### Density of states near the Fermi level and change in volume per atom of boron-doped crystals that contain carbon from calculation

The table below lists 12 boron-doped crystals that contain carbon together with their density of states near the Fermi level and change in volume per atom, all of which were calculated with PBEsol in Quantum ESPRESSO.

```
crystal,crystal structure,defect,DOS within 0.4 eV of the Fermi level (states/eV per atom),change in volume (%)
Si3Ge2Sn2C3,P3m1,"B-doped, cell of 30 atoms",0.072,0.540
Si7C,P-4m2,"B-doped, cell of 32 atoms",0.130,0.914
Hf3TiC4,Pm-3m,"B-doped, cell of 32 atoms",0.171,0.619
Hf4CN3,R-3m,"B-doped, cell of 32 atoms",0.239,1.206
Zr3NbC4,R-3m,"B-doped, cell of 32 atoms",0.256,0.617
W2Si3C5,R3m,"B-doped, cell of 40 atoms",0.262,-1.662
LaC2,I4/mmm,"B-doped, cell of 24 atoms",0.308,1.210
Ta2C,CdI2 type,"B-doped, cell of 27 atoms",0.309,0.533
NbMoCN,P3m1,"B-doped, cell of 36 atoms",0.338,0.602
Hf2Nb2PC2N,I4/mmm,"B-doped, cell of 32 atoms",0.366,1.137
Nb4C3,R-3m,"B-doped, cell of 28 atoms",0.391,0.524
HfMoC,P31m,"B-doped, cell of 27 atoms",0.542,0.772
```

For this set of crystals, the density of states near the Fermi level and the change in volume per atom vary largely independently of one another. Of all the crystals in the table, B-doped LaC2 has the largest change in volume per atom, at 1.210 %, whereas B-doped W2Si3C5 has the smallest change in volume per atom, at −1.662 %. Grouping the table in two, the 3 crystals that contain silicon reach a mean change in volume per atom of −0.069 %, and the other crystals one of 0.802 %.